Summary of volumes per atom in crystals of two elements

For 18 crystals of two elements, volumes per atom were calculated with r2SCAN+D4 in VASP 6.6.1 and are tabulated below. The column of mean atomic mass needs no calculation, since the formula fixes it.

```
crystal,mean atomic mass (u),volume per atom (Å³)
LiH (rock salt),4,7.82
BN (P6_3/mmc),12,8.91
Li2S (antifluorite),15,15.12
SiC (wurtzite),20,10.26
Al2O3 (P-6m2),20,10.25
TiC (rock salt),30,10.10
ScAl3 (Cu3Au type),31,16.86
NiO (rock salt),37,9.11
BAs (CsCl type),43,12.38
Ti3In (Fm-3m),65,17.88
Zr3S2 (R32),68,20.10
CaI (WC type),83,32.82
EuS (rock salt),92,24.80
SnSe2 (CdI2 type),92,26.49
HfN (rock salt),96,11.41
InPd (rock salt),111,19.95
MoTe2 (P6_3/mmc),117,25.91
PbTe (rock salt),167,34.40
```

- A higher mean atomic mass mostly goes with a larger volume per atom.
- This does not hold for NiO and Li2S. Although NiO has the higher mean atomic mass (37 u against 15 u), its volume per atom of 9.11 Å³ is smaller than the 15.12 Å³ of Li2S.
- PbTe shows the largest volume per atom here (34.40 Å³), while LiH shows the smallest (7.82 Å³).